What the table holds is the Young's modulus, formation energy, longitudinal speed of sound and transverse speed of sound of 7 crystals of space group C2/m, and every value comes from a MACE-MPA-0 calculation run in MACE.

```
crystal      Young's modulus (GPa)  formation energy (eV/atom)  longitudinal speed of sound (km/s)  transverse speed of sound (km/s)
Ti2VCrC4                       469                     −0.5929                               9.874                              5.85
YAl6GaN8                       336                     −1.0014                               9.240                              5.37
Mg2TiGeO6                      146                     −2.5504                               7.216                              3.46
Ti2Ta4N3                       291                     −1.0756                               5.903                              3.01
Hf5NbN6                        311                     −1.6905                               5.837                              3.04
Zr3Si2O10                      119                     −3.0603                               5.639                              3.28
Ti2Co3Pt2Ir                    320                     −0.5353                               5.598                              3.10
```

- As a rough rule in this table, a higher formation energy goes along with a higher Young's modulus, with some exceptions.
- One exception is Ti2Ta4N3 against Hf5NbN6: Ti2Ta4N3 has the higher formation energy (−1.0756 eV/atom against −1.6905 eV/atom), yet its Young's modulus is lower, 291 GPa against 311 GPa.
- If we look down the formation energy column, Ti2Co3Pt2Ir has the highest formation energy, −0.5353 eV/atom, while Zr3Si2O10 has the lowest formation energy, −3.0603 eV/atom.